Films that contain lithium: mean nearest-neighbour distance, surface energy and net spin moment per atom

Listed below are 9 films that contain lithium together with their mean nearest-neighbour distance, surface energy and net spin moment per atom, as calculated in VASP at the PBE level.

```
crystal        crystal structure   film  mean nearest-neighbour distance (Å)  surface energy (J/m²)  net moment per atom (μB)
LiMnAsO4(100)                I-4  7.5 Å                               1.7837                  0.512                     0.714
Li2CrO3(001)                C2/c  9.3 Å                               1.8150                  1.184                     0.333
LiCoF4(010)               P2_1/c  4.8 Å                               1.8429                  0.286                     0.667
LiNiO2(100)                 C2/m  4.8 Å                               1.8465                  0.638                     0.250
LiFeF4(100)                 Cmmm  9.7 Å                               1.8844                  1.310                     0.779
LiCoO2(110)               P4/mmm  4.2 Å                               1.8994                  0.347                     0.717
LiFeO2(001)             I4_1/amd  6.3 Å                               2.0210                  0.509                     1.012
LiDyS2(11-20)               R-3m  3.9 Å                               2.4213                  0.645                     1.250
LiFeAs(100)               P4/nmm  3.8 Å                               2.4280                  1.018                     0.720
```

The net spin moment per atom ranges from 0.250 μB for LiNiO2(100) up to 1.250 μB for LiDyS2(11-20). There is a tendency, rather than a strict rule, for a larger net spin moment per atom to accompany a larger mean nearest-neighbour distance. One case running against this is LiMnAsO4(100), whose net spin moment per atom (0.714 μB) exceeds that of LiNiO2(100) (0.250 μB) while its mean nearest-neighbour distance (1.7837 Å) is smaller than that of LiNiO2(100) (1.8465 Å). LiFeO2(001) also departs from the pattern when set against LiFeAs(100): its net spin moment per atom is larger (1.012 μB against 0.720 μB), yet its mean nearest-neighbour distance is smaller (2.0210 Å against 2.4280 Å).